For 11 point defects in crystals that contain indium, the substitution energy and distance to the site's neighbours were computed with MACE-MPA-0 in MACE, and the results appear in the table.

| crystal | crystal structure | defect | substitution energy (eV) | mean distance to neighbours (Å) |
|---|---|---|---|---|
| Ga2InN3 | P3m1 | Mg-doped, cell of 24 atoms | -1.29 | 2.060 |
| Al2InAsP2 | P3m1 | Se-doped, cell of 24 atoms | -0.14 | 2.656 |
| InTe | rock salt | Pb-doped, cell of 32 atoms | -0.10 | 3.225 |
| AlGaInSb3 | Pmm2 | Te-doped, cell of 24 atoms | -0.07 | 2.775 |
| LiInTe2 | I-42d | Ga-doped, cell of 32 atoms | 0.02 | 2.670 |
| Al2InP3 | Cmc2_1 | Cd-doped, cell of 36 atoms | 0.30 | 2.605 |
| InP | rock salt | Sn-doped, cell of 54 atoms | 0.37 | 2.986 |
| GaInSe2 | – | Pb-doped, sheet, cell of 32 atoms | 0.85 | 2.862 |
| GaIn3S6 | R3 | Ge-doped, cell of 30 atoms | 1.06 | 2.602 |
| GaInSeS | – | Pb-doped, sheet, cell of 36 atoms | 1.06 | 2.671 |
| AlIn5As6 | Cm | Si-doped, cell of 24 atoms | 1.16 | 2.552 |

No clear link between the distance to the site's neighbours and the substitution energy emerged from these values. Se-doped Al2InAsP2 and Pb-doped GaInSeS had nearly the same distance to the site's neighbours, 2.656 Å and 2.671 Å, but clearly different substitution energies: -0.14 eV and 1.06 eV. The defect energies were for neutral defects, with atoms taken from or given to the pure elements.